Listed here are the distance to the site's neighbours, gap between filled and empty levels and change in volume per atom of 9 cadmium-doped crystals that contain sulfur, each value calculated with HSE06 in the unnamed plane-wave code.

| crystal | crystal structure | defect | mean distance to neighbours (Å) | gap between filled and empty levels (eV) | change in volume (%) |
|---|---|---|---|---|---|
| In2Ag2Se3S | C2 | Cd-doped, cell of 32 atoms | 2.62 | 0.0 | -0.4 |
| ZnCu2SiS4 | Pmn2_1 | Cd-doped, cell of 32 atoms | 2.53 | 2.6 | 1.6 |
| ZnGa2S4 | P-42m | Cd-doped, cell of 28 atoms | 2.51 | 3.0 | 2.2 |
| MgHgS2 | Cm | Cd-doped, cell of 32 atoms | 2.54 | 1.9 | 0.8 |
| ZnS | P6_3mc | Cd-doped, cell of 48 atoms | 2.49 | 3.2 | 1.1 |
| Ga2S3 | P6_1 | Cd-doped, cell of 30 atoms | 2.54 | 1.6 | 1.9 |
| Cu2SiS3 | Cmc2_1 | Cd-doped, cell of 36 atoms | 2.53 | 0.9 | 2.5 |
| ZnAg2SiS4 | Pc | Cd-doped, cell of 32 atoms | 2.52 | 2.8 | 1.7 |
| Sc2S3 | Fddd | Cd-doped, cell of 40 atoms | 2.69 | 0.0 | 0.4 |

I split the table into the 4 crystals that contain zinc and the others. The mean gap between filled and empty levels is 2.9 eV for the first group and 0.9 eV for the second. As a rule, the gap between filled and empty levels falls as the distance to the site's neighbours rises in this table, though not in every case. I note Cd-doped MgHgS2 and Cd-doped Cu2SiS3 as one departure from the rule. The distance to the site's neighbours of Cd-doped MgHgS2 (2.54 Å) is larger than that of Cd-doped Cu2SiS3 (2.53 Å), and still its gap between filled and empty levels, 1.9 eV, is larger than 0.9 eV.